Computed volume per atom, maximum atomic spin moment and band gap on the k-point mesh for crystals of space group C2/m that contain oxygen

I calculated the volume per atom, maximum atomic spin moment and band gap on the k-point mesh of 9 crystals of space group C2/m that contain oxygen with PBE+U in VASP 6.6.1, and the table below lists the results. Zero stands for any gap under 0.1 eV.

```json
[
  {"crystal": "Gd5Sb2BrO10", "volume per atom (Å³)": 16.38, "max. spin moment of an atom (μB)": 6.84, "gap on the k-point mesh (eV)": 1.79},
  {"crystal": "Mn4Co3O8", "volume per atom (Å³)": 10.99, "max. spin moment of an atom (μB)": 4.57, "gap on the k-point mesh (eV)": 1.13},
  {"crystal": "RbNa7Mn2O6", "volume per atom (Å³)": 17.23, "max. spin moment of an atom (μB)": 4.44, "gap on the k-point mesh (eV)": 0.47},
  {"crystal": "Mn2Bi2O7", "volume per atom (Å³)": 16.38, "max. spin moment of an atom (μB)": 4.42, "gap on the k-point mesh (eV)": 0.00},
  {"crystal": "Fe4Sn2O9F2", "volume per atom (Å³)": 13.58, "max. spin moment of an atom (μB)": 4.25, "gap on the k-point mesh (eV)": 1.96},
  {"crystal": "Na2FeS2O6", "volume per atom (Å³)": 12.86, "max. spin moment of an atom (μB)": 3.76, "gap on the k-point mesh (eV)": 4.40},
  {"crystal": "MnCr4O10", "volume per atom (Å³)": 13.32, "max. spin moment of an atom (μB)": 3.52, "gap on the k-point mesh (eV)": 0.00},
  {"crystal": "Mn3Zn2O8", "volume per atom (Å³)": 10.76, "max. spin moment of an atom (μB)": 3.17, "gap on the k-point mesh (eV)": 1.19},
  {"crystal": "Li3NbNi4O8", "volume per atom (Å³)": 9.49, "max. spin moment of an atom (μB)": 1.76, "gap on the k-point mesh (eV)": 2.14}
]
```

RbNa7Mn2O6 has the largest volume per atom in the table (17.23 Å³), and Li3NbNi4O8 has the smallest volume per atom (9.49 Å³). As a rough rule, a larger volume per atom comes with a larger maximum atomic spin moment in these crystals. Fe4Sn2O9F2 and Mn4Co3O8 do not fit the trend: volume per atom 13.58 Å³ against 10.99 Å³, yet maximum atomic spin moment 4.25 μB against 4.57 μB, so the maximum atomic spin moment of Fe4Sn2O9F2 is smaller.